# Point defects in crystals that contain selenium: maximum shift of a host atom, outward shift of the neighbours and defect formation energy

The table below lists the maximum shift of a host atom, outward shift of the neighbours and defect formation energy of 13 point defects in crystals that contain selenium, calculated with PBE in GPAW.

\begin{tabular}{lrrrrr}
\hline
crystal & crystal structure & defect & max. shift of a host atom (Å) & mean outward shift of neighbours (Å) & defect formation energy (eV) \\
\hline
As4Se3S3 & – & As-on-S antisite (site 2 of 3), sheet, cell of 30 atoms & 0.128 & -0.06 & 1.1 \\
LiBiSe2 & R-3m & Se-on-Bi antisite, cell of 28 atoms & 0.182 & -0.18 & 2.6 \\
Hf3Se2S4 & – & Se vacancy (site 2 of 2), sheet, cell of 26 atoms & 0.330 & 0.32 & 3.1 \\
Zn2SeS & P3m1 & Zn vacancy (site 6 of 6), cell of 35 atoms & 0.159 & -0.16 & 3.1 \\
SnSe2 & – & Sn-on-Se antisite, sheet, cell of 36 atoms & 0.722 & 0.19 & 1.8 \\
Ge2SeS & – & Ge vacancy (next to 2 S and 1 Se), sheet, cell of 31 atoms & 0.352 & 0.32 & 1.1 \\
PdSe2 & Pa-3 & Se-on-Pd antisite, cell of 24 atoms & 0.147 & 0.15 & 2.4 \\
CdPbSeS & R3m & Se vacancy, cell of 27 atoms & 0.360 & -0.08 & 1.9 \\
Pb3Te2Se & P-3m1 & Pb-on-Te antisite, cell of 24 atoms & 0.068 & -0.01 & 2.3 \\
MgPb2SeS2 & Immm & Mg vacancy, cell of 29 atoms & 0.324 & 0.29 & 3.4 \\
TlBiSe2 & R-3m & Bi-on-Tl antisite, cell of 28 atoms & 0.201 & -0.19 & 1.3 \\
GeSnSe4 & – & Ge vacancy, sheet, cell of 35 atoms & 2.305 & -0.29 & 1.4 \\
HfSeS & – & Se-on-S antisite, sheet, cell of 36 atoms & 0.024 & 0.02 & 0.4 \\
\hline
\end{tabular}

In this table, the defect formation energy and the outward shift of the neighbours show no clear relation.

For the defect energies, the defects are taken as neutral and the atoms are exchanged with the pure elements.